### Reading a table of crystals of four elements: formation energy, mean nearest-neighbour distance and density

Consider the following 15 crystals of four elements. Their formation energy, mean nearest-neighbour distance and density were calculated using MACE at the MACE-MPA-0 level, and the results are given in the table.

| crystal | formation energy (eV/atom) | mean nearest-neighbour distance (Å) | density (g/cm³) |
|---|---|---|---|
| SrCa3As2H2 (Fmmm) | -0.892 | 2.565 | 3.2 |
| Na2LiNbO4 (P-6m2) | -1.967 | 2.053 | 3.4 |
| Zr3TiN4O2 (Amm2) | -2.050 | 1.986 | 3.9 |
| MgAlGaO4 (R3m) | -2.508 | 1.946 | 4.1 |
| Si4Ge4SnC (Imm2) | 0.198 | 2.306 | 4.3 |
| InAgAsCl (R3m) | -0.379 | 2.613 | 4.8 |
| BaSc2NbO6 (R32) | -2.992 | 2.029 | 5.0 |
| LaScIn2O6 (R32) | -2.524 | 2.116 | 6.1 |
| CdHg3Te2Se2 (Cmm2) | -0.283 | 2.763 | 6.9 |
| GeSnBi4Te8 (C2/m) | -0.091 | 3.043 | 7.4 |
| KLuHf2O6 (Pmm2) | -3.357 | 2.126 | 7.9 |
| Ta3Nb3As2P4 (Cm) | -0.803 | 2.530 | 9.4 |
| CuAuHg2Si2 (F222) | 0.320 | 2.696 | 10.7 |
| PtIr3Si2Ge2 (Amm2) | -0.351 | 2.507 | 13.9 |
| TaNiWMo (F-43m) | 0.048 | 2.701 | 14.2 |

The mean nearest-neighbour distance is largest for GeSnBi4Te8 (3.043 Å) and smallest for MgAlGaO4 (1.946 Å). As a general tendency, where the formation energy is higher, the mean nearest-neighbour distance is larger too.

This does not hold for every pair. Although the formation energy of Zr3TiN4O2 (-2.050 eV/atom) is higher than that of KLuHf2O6 (-3.357 eV/atom), the mean nearest-neighbour distance of Zr3TiN4O2 is smaller: 1.986 Å against 2.126 Å. Likewise, Si4Ge4SnC has a higher formation energy than InAgAsCl (0.198 eV/atom and -0.379 eV/atom respectively), while its mean nearest-neighbour distance is smaller (2.306 Å and 2.613 Å).